## Crystals that contain germanium: shear modulus and volume per atom

This file holds shear modulus and volume per atom for 15 crystals that contain germanium. The values come from rigid-ion Morse calculations run in LAMMPS 22 Jul 2025.

| crystal | structure | shear modulus (GPa) | volume per atom (Å³) |
|---|---|---|---|
| Ba2SiGeO6 | P2_1 | 19 | 17.07 |
| Mg4ZrGeO8 | I-4 | 12 | 13.27 |
| ZrGeO4 | I4_1/amd | 73 | 11.81 |
| Mg3ZnGe4O12 | C2 | 43 | 11.44 |
| MgGeO3 | Cm | 59 | 10.88 |
| Ti2GeSnO8 | Pmmm | 133 | 10.56 |
| Mg2Ge3O8 | C2/m | 59 | 10.55 |
| Mg2Si2GeO8 | C2/m | 83 | 10.46 |
| ZrZn2GeO6 | R3 | 107 | 10.45 |
| ZrSiGeSnO8 | I-4 | 88 | 10.30 |
| Ti2SiGeO8 | Immm | 140 | 9.66 |
| ZrSi2GeO8 | C2/m | 134 | 9.64 |
| TiSiGe2O8 | Cmmm | 151 | 9.39 |
| Li2ZnGeO4 | C2/m | 68 | 8.77 |
| Si3GeO8 | P2/m | 145 | 8.61 |

Crystals with a larger volume per atom mostly have a lower shear modulus. There are exceptions. The trend does not hold for Ti2GeSnO8 and Li2ZnGeO4. Volume per atom: 10.56 Å³ for Ti2GeSnO8, 8.77 Å³ for Li2ZnGeO4. Shear modulus: 133 GPa for Ti2GeSnO8, 68 GPa for Li2ZnGeO4. So Ti2GeSnO8 has the larger volume per atom, but its shear modulus is higher. The volume per atom is largest for Ba2SiGeO6 and smallest for Si3GeO8. The values are 17.07 Å³ and 8.61 Å³.